Table of formation energy, density, minimum direct gap and mean nearest-neighbour distance for crystals of space group R-3m

For 9 crystals of space group R-3m, the formation energy, density, minimum direct gap and mean nearest-neighbour distance were calculated with LDA using CP2K. The results are given in the table.

| crystal | formation energy (eV/atom) | density (g/cm³) | minimum direct gap (eV) | mean nearest-neighbour distance (Å) |
|---|---|---|---|---|
| Ca6As3P | -0.93 | 2.733 | 0.745 | 2.87 |
| Mg6As3P | -0.37 | 2.932 | 0.585 | 2.61 |
| ZrSn3S8 | -0.74 | 4.385 | 0.419 | 2.55 |
| BiOF | -1.86 | 9.000 | 2.818 | 2.33 |
| RbKSn2O3 | -1.55 | 4.634 | 0.817 | 2.29 |
| KScO2 | -3.13 | 3.728 | 3.944 | 2.25 |
| YScGa2N4 | -1.23 | 6.329 | 1.782 | 2.19 |
| YSc2Al2N5 | -1.92 | 4.853 | 1.256 | 2.15 |
| CuAsF4 | -1.61 | 5.157 | 0.797 | 2.06 |

Ca6As3P has the largest mean nearest-neighbour distance of all entries, 2.87 Å, while CuAsF4 has the smallest mean nearest-neighbour distance, 2.06 Å. The formation energy tends to increase with the mean nearest-neighbour distance: crystals whose mean nearest-neighbour distance is larger mostly have a higher formation energy. One deviation concerns BiOF and YScGa2N4: with 2.33 Å against 2.19 Å, BiOF has the larger mean nearest-neighbour distance, yet its formation energy, -1.86 eV/atom, is lower than the -1.23 eV/atom of YScGa2N4. The same deviation occurs for KScO2 relative to CuAsF4. The larger mean nearest-neighbour distance belongs to KScO2 (2.25 Å vs. 2.06 Å), but its formation energy is lower (-3.13 eV/atom vs. -1.61 eV/atom).